Crystals of space group Imm2, calculated density, bulk modulus, shear modulus and volume per atom

Values of density, bulk modulus, shear modulus and volume per atom for 6 crystals of space group Imm2 are given below. They were calculated with VASP at the PBE level.

```
crystal	density (g/cm³)	bulk modulus (GPa)	shear modulus (GPa)	volume per atom (Å³)
Cd2HgTe3	6.1	35	13	36.46
Zn4CdTe4S	5.3	45	21	28.69
Al3Ga2Sb4As	4.5	50	30	28.81
AlGa2As2P	4.2	68	43	22.69
Al2BAs2P	3.6	86	54	19.13
TiSnP2N6	3.8	161	60	13.62
```

Where the bulk modulus is higher, the density is mostly lower. Compare TiSnP2N6 with Al2BAs2P. The bulk modulus is 161 GPa for TiSnP2N6 and 86 GPa for Al2BAs2P. The density is 3.8 g/cm³ for TiSnP2N6 and 3.6 g/cm³ for Al2BAs2P, so TiSnP2N6 has the higher density despite its higher bulk modulus. Averaged over the 3 crystals that contain phosphorus, the density is 3.9 g/cm³. Over the remaining crystals it is 5.3 g/cm³. The density ranges from 3.6 g/cm³ for Al2BAs2P to 6.1 g/cm³ for Cd2HgTe3.

PBE tends to overestimate volumes slightly. As a result, densities come out slightly low.